Here we collect 10 crystals of space group I-42m that contain sulfur. For each one the table gives the volume per atom, band gap and density, calculated with PBE using the unnamed plane-wave code.

| crystal | volume per atom (Å³) | band gap (eV) | density (g/cm³) |
|---|---|---|---|
| Be3CdS4 | 16.9 | 3.20 | 3.29 |
| Mg3ZnS4 | 22.4 | 2.99 | 2.48 |
| Zn4SeS3 | 21.0 | 1.76 | 4.32 |
| Zn4Se3S | 22.7 | 1.34 | 4.86 |
| Zn4S3O | 17.9 | 1.34 | 4.34 |
| Cd4SeS3 | 26.9 | 0.89 | 4.82 |
| Cd3HgS4 | 26.2 | 0.62 | 5.27 |
| Cd4Se3S | 28.8 | 0.60 | 5.19 |
| BaAg2GeS4 | 24.2 | 0.55 | 4.74 |
| FeRu2SnS4 | 19.1 | 0.00 | 5.47 |

The density ranges from 2.48 g/cm³ for Mg3ZnS4 up to 5.47 g/cm³ for FeRu2SnS4. On the whole, a larger band gap goes with a lower density in this table. Expect some exceptions. The tendency does not hold for Zn4Se3S and BaAg2GeS4. The band gap of Zn4Se3S is 1.34 eV and that of BaAg2GeS4 is 0.55 eV, but the density of Zn4Se3S (4.86 g/cm³) is higher than that of BaAg2GeS4 (4.74 g/cm³). Compared with measurements, band gaps from PBE are usually too small.